The band gap and ionisation energy of films that contain indium

For 8 films that contain indium, the band gap and ionisation energy were calculated with PBE+D3 in Quantum ESPRESSO. The values are collected in the following table. The structures were taken from an earlier relaxation with PBEsol.

```
crystal         crystal structure                    film  band gap (eV)  ionisation energy (eV)
AlInO3(11-20)                 R3m                   9.7 Å          1.410                   5.679
InP(110)                        –   8 Å, P at the surface          1.325                   5.218
In2AsP(110)                     –  8 Å, As at the surface          1.147                   4.908
In2AsN(11-20)                P3m1                   7.7 Å          0.400                   4.896
InAs(110)             zinc blende                  10.8 Å          0.662                   4.828
In2PN(110)                      –   8 Å, N at the surface          0.217                   4.806
GaInSb2(11-20)               P3m1                   8.9 Å          0.942                   4.734
In2SbP(110)                     –  8 Å, Sb at the surface          0.504                   4.212
```

The band gap ranges from 0.217 eV for In2PN(110) to 1.410 eV for AlInO3(11-20). A crystal with a higher ionisation energy usually also has a larger band gap, with some exceptions.

The trend does not hold for In2AsN(11-20) and GaInSb2(11-20). Although the ionisation energy of In2AsN(11-20) is higher, at 4.896 eV compared with 4.734 eV, its band gap is smaller: 0.400 eV against 0.942 eV. In2AsP(110) and In2AsN(11-20) have nearly the same ionisation energy, 4.908 eV and 4.896 eV, but clearly different values of band gap, 1.147 eV and 0.400 eV.